## Table of change in volume per atom and distance to the site's neighbours, gallium-doped crystals that contain sulfur

The table lists change in volume per atom and distance to the site's neighbours for 10 gallium-doped crystals that contain sulfur. All values were calculated with PBEsol in the unnamed plane-wave code.

<table>
<tr><th>crystal</th><th>crystal structure</th><th>defect</th><th>change in volume (%)</th><th>mean distance to neighbours (Å)</th></tr>
<tr><td>ZnS</td><td>R3m</td><td>Ga-doped, cell of 40 atoms</td><td>1.18</td><td>2.42</td></tr>
<tr><td>CdS</td><td>wurtzite</td><td>Ga-doped, cell of 36 atoms</td><td>−0.28</td><td>2.38</td></tr>
<tr><td>AlAg2BS4</td><td>I-4</td><td>Ga-doped, cell of 40 atoms</td><td>2.71</td><td>2.26</td></tr>
<tr><td>CdZnS2</td><td>R3m</td><td>Ga-doped, cell of 32 atoms</td><td>1.36</td><td>2.41</td></tr>
<tr><td>Cd2SnSeS2</td><td>I4mm</td><td>Ga-doped, cell of 30 atoms</td><td>−1.62</td><td>2.57</td></tr>
<tr><td>Zn3Cd2Se4S</td><td>R3m</td><td>Ga-doped, cell of 40 atoms</td><td>−0.18</td><td>2.42</td></tr>
<tr><td>ScIn3S6</td><td>R3</td><td>Ga-doped, cell of 40 atoms</td><td>−1.12</td><td>2.51</td></tr>
<tr><td>PbS</td><td>rock salt</td><td>Ga-doped, cell of 32 atoms</td><td>−1.82</td><td>2.78</td></tr>
<tr><td>In2S3</td><td>R-3c</td><td>Ga-doped, cell of 30 atoms</td><td>−1.56</td><td>2.50</td></tr>
<tr><td>Zn5Se2S3</td><td>I-4m2</td><td>Ga-doped, cell of 50 atoms</td><td>0.99</td><td>2.43</td></tr>
</table>

The change in volume per atom is largest for Ga-doped AlAg2BS4 (2.71 %) and smallest for Ga-doped PbS (−1.82 %). Sorted by change in volume per atom, the crystals show a mostly falling distance to the site's neighbours. A crystal with a larger change in volume per atom usually has a smaller distance to the site's neighbours. Ga-doped ZnS does not follow this. Its change in volume per atom is larger than that of Ga-doped CdS, 1.18 % against −0.28 %. Yet its distance to the site's neighbours is larger: 2.42 Å against 2.38 Å.